Minimum direct gap, ionisation energy and mean nearest-neighbour distance, films with (11-20) faces that contain sulfur

Minimum direct gap, ionisation energy and mean nearest-neighbour distance were calculated for 7 films with (11-20) faces that contain sulfur with HSE06 in the unnamed code and are collected below.

| crystal | crystal structure | film | minimum direct gap (eV) | ionisation energy (eV) | mean nearest-neighbour distance (Å) |
|---|---|---|---|---|---|
| In2S3(11-20) | R-3c | 13.1 Å | 1.394 | 6.9 | 2.5231 |
| ZnAlPS(11-20) | R3m | 5.7 Å | 1.945 | 6.1 | 2.2863 |
| ScInS2(11-20) | P6_3/mmc | 7.3 Å | 2.070 | 4.8 | 2.5823 |
| Zn2Cd3Te3S2(11-20) | R3m | 8.5 Å | 2.353 | 6.0 | 2.5377 |
| CaCu2S2(11-20) | P-3m1 | 3.8 Å | 2.382 | 4.7 | 2.3452 |
| Zn2Cd2SeS3(11-20) | R3m | 10.0 Å | 2.679 | 6.5 | 2.3977 |
| Ca2SF2(11-20) | P-3m1 | 9.7 Å | 3.941 | 5.2 | 2.3855 |

The largest mean nearest-neighbour distance belongs to ScInS2(11-20) (2.5823 Å) and the smallest to ZnAlPS(11-20) (2.2863 Å). Minimum direct gap and mean nearest-neighbour distance show no consistent trend here.